Calculated effective electron mass and minimum direct gap for crystals that contain hafnium

For 9 crystals that contain hafnium the table gives effective electron mass and minimum direct gap. The numbers were calculated with PBEsol, run in FLEUR. The crystal structures were relaxed beforehand with PBE, a different method from the one used here. No calculation is needed for the mean atomic mass, since the formula fixes it.

| crystal | structure | electron mass (mₑ) | minimum direct gap (eV) | mean atomic mass (u) |
|---|---|---|---|---|
| HfNiSi | half-Heusler | 0.63 | 1.13 | 88 |
| HfO2 | fluorite | 0.81 | 3.64 | 70 |
| HfO2 | rutile | 0.72 | 3.80 | 70 |
| HfSnO4 | Cmmm | 0.31 | 2.08 | 60 |
| Ba2HfTiO6 | Fm-3m | 0.65 | 2.38 | 60 |
| Sr2ZrHfO6 | I4/m | 0.66 | 3.84 | 54 |
| HfGeO4 | P-42_1m | 0.38 | 2.23 | 53 |
| MgHfO3 | I4/mcm | 0.31 | 1.97 | 50 |
| HfTiO4 | I-4m2 | 0.78 | 2.44 | 48 |

On the whole, the crystals with a larger effective electron mass are also the ones with a larger minimum direct gap. HfNiSi breaks this: its effective electron mass is larger than that of HfSnO4, 0.63 mₑ against 0.31 mₑ, yet its minimum direct gap is smaller, 1.13 eV against 2.08 eV.